Computed electron affinity, surface energy and ionisation energy for films with (010) faces

This table collects PBEsol results for the electron affinity, surface energy and ionisation energy of 12 films with (010) faces. I performed the calculations with VASP.

| crystal | crystal structure | film | electron affinity (eV) | surface energy (J/m²) | ionisation energy (eV) |
|---|---|---|---|---|---|
| Ba2LaTaO6(010) | C2/m | 6.0 Å | 2.3 | 1.00 | 4.6 |
| Ge2SnSe3(010) | Cm | 6.0 Å | 4.1 | 0.41 | 4.6 |
| AlBN2(010) | Pmn2_1 | 20.2 Å | 4.6 | 5.68 | 4.7 |
| BiSbTe2Se(010) | Cm | 4.3 Å | 3.6 | 0.29 | 4.8 |
| GaAgAsBr(010) | Cc | 12.5 Å | 4.2 | 0.21 | 4.9 |
| TaNbAs2(010) | Imm2 | 3.4 Å | 4.9 | 1.96 | 5.0 |
| In2Ag3BiO6(010) | C2/m | 10.2 Å | 3.6 | 0.82 | 5.1 |
| AlGaIn2As3P(010) | Cm | 4.1 Å | 3.7 | 0.55 | 5.3 |
| AlGaSe3(010) | Cm | 5.7 Å | 4.5 | 0.21 | 5.4 |
| Al2In2AsN3(010) | Cm | 3.5 Å | 3.5 | 0.62 | 5.4 |
| AlInP2(010) | Cm | 4.0 Å | 3.7 | 0.64 | 5.8 |
| NbVO5(010) | Cm | 3.7 Å | 4.6 | 0.51 | 6.8 |

Of all entries, TaNbAs2(010) has the largest electron affinity (4.9 eV) and Ba2LaTaO6(010) the smallest (2.3 eV). The electron affinity does not follow the ionisation energy in any clear way here.